### Table of substitution energy and distance to the site's neighbours for iodine-doped crystals

This memo covers 9 iodine-doped crystals. For each one the table gives the substitution energy and distance to the site's neighbours, calculated with PBE+D3(BJ) in VASP.

\begin{tabular}{lrrrr}
\hline
crystal & crystal structure & defect & substitution energy (eV) & mean distance to neighbours (Å) \\
\hline
PtSe2 & CdI2 type & I-doped, cell of 27 atoms & 0.63 & 2.6952 \\
WMo3Te4Se4 & P3m1 & I-doped, cell of 36 atoms & 0.66 & 2.7399 \\
HfTiTe2Se2 & P2/m & I-doped, cell of 24 atoms & 0.18 & 2.9143 \\
ZrHf3Te3Se5 & Pm & I-doped, cell of 24 atoms & 0.16 & 2.9559 \\
PtSnSe2S2 & Pm & I-doped, cell of 24 atoms & 0.15 & 2.9856 \\
Te & P3\_121 & I-doped, cell of 27 atoms & 0.00 & 3.1456 \\
Bi2Sb4Te9 & P-1 & I-doped, cell of 30 atoms & -0.21 & 3.2244 \\
InSbTe2Se & R3m & I-doped, cell of 35 atoms & -0.55 & 3.2740 \\
Bi2TeSe2 & R-3m & I-doped, cell of 35 atoms & -0.24 & 3.3617 \\
\hline
\end{tabular}

In general, a higher substitution energy goes with a smaller distance to the site's neighbours in this set, with some exceptions. I find that I-doped WMo3Te4Se4 and I-doped PtSe2 break the tendency. I-doped WMo3Te4Se4 has the higher substitution energy (0.66 eV to 0.63 eV), while its distance to the site's neighbours, 2.7399 Å, is larger than that of I-doped PtSe2, 2.6952 Å. Of all entries, I-doped WMo3Te4Se4 shows the highest substitution energy (0.66 eV), while I-doped InSbTe2Se shows the lowest substitution energy (-0.55 eV).

The defect energies apply to neutral defects and to atoms exchanged with the pure elements.